## Table of electron affinity, ionisation energy and band gap: films that contain tellurium

The table below lists the electron affinity, ionisation energy and band gap of 8 films that contain tellurium, all calculated with WC in PySCF 2.15.1. The geometries were taken from an earlier relaxation performed with PBE.

| crystal | crystal structure | film | electron affinity (eV) | ionisation energy (eV) | band gap (eV) |
|---|---|---|---|---|---|
| Zn3TeSe2(110) | – | 12 Å, Te at the surface | 3.8 | 5.064 | 1.3 |
| GeSnTeS(010) | Cm | 4.2 Å | 3.8 | 4.832 | 1.0 |
| Ge4SnTe4S(010) | Cm | 8.4 Å | 4.0 | 4.821 | 0.8 |
| Cd2TeSe(11-20) | P3m1 | 11.3 Å | 4.1 | 5.244 | 1.2 |
| Ge2TeS(010) | Cm | 6.0 Å | 4.1 | 4.975 | 0.8 |
| Hg2TeSe(11-20) | P3m1 | 6.9 Å | 4.2 | 5.346 | 1.1 |
| Pb3TeSe2(010) | C2/m | 20.2 Å | 4.3 | 4.659 | 0.3 |
| PbTe(110) | rock salt | 11.6 Å | 4.3 | 4.618 | 0.3 |

A higher ionisation energy usually goes with a larger band gap in this table. Hg2TeSe(11-20) and Zn3TeSe2(110) run counter to this tendency. Hg2TeSe(11-20) has the higher ionisation energy of the two, 5.346 eV against 5.064 eV, but a smaller band gap, 1.1 eV against 1.3 eV.